## Table of minimum direct gap and ionisation energy for films that contain tin

Listed here are the minimum direct gap and ionisation energy of 11 films that contain tin, each value calculated with PBE0@PBE in GPAW 26.7.0. All calculations start from structures that I relaxed earlier with r2SCAN.

| crystal | crystal structure | film | minimum direct gap (eV) | ionisation energy (eV) |
|---|---|---|---|---|
| NaSnP(11-20) | P6_3mc | 3.9 Å | 2.1 | 4.53 |
| Mg3SnPb2Se6(010) | C2/m | 18.5 Å | 1.5 | 4.62 |
| Si2Ge3Sn(010) | Imm2 | 12.1 Å, H-capped | 1.9 | 4.82 |
| Sn2Pb3S5(010) | C2/m | 5.8 Å | 3.0 | 5.19 |
| Si2Sn(100) | I-4m2 | 6.1 Å, H-capped | 2.3 | 5.27 |
| GeSnSeS(11-20) | R3m | 4.0 Å | 2.7 | 5.58 |
| Si3Sn(110) | C2/m | 7.7 Å, H-capped | 3.6 | 5.65 |
| Sr2HfSnO6(100) | I4/m | 5.7 Å | 5.4 | 7.00 |
| HfSnS4(110) | Imma | 5.2 Å | 3.0 | 7.04 |
| HfSnO4(001) | P2_1/c | 10.7 Å | 4.9 | 8.36 |
| SnSiO4(010) | P2_12_12 | 4.9 Å | 5.6 | 9.74 |

Of the crystals listed, SnSiO4(010) has the highest ionisation energy (9.74 eV) and NaSnP(11-20) the lowest ionisation energy (4.53 eV). The ionisation energy tends to grow with the minimum direct gap, with some exceptions. The tendency does not hold for Sn2Pb3S5(010) and GeSnSeS(11-20). The minimum direct gap of Sn2Pb3S5(010) is larger (3.0 eV against 2.7 eV), but its ionisation energy (5.19 eV) is lower than that of GeSnSeS(11-20) (5.58 eV). Separating out the 3 crystals that contain oxygen gives a mean ionisation energy of 8.37 eV for them and 5.34 eV for the rest.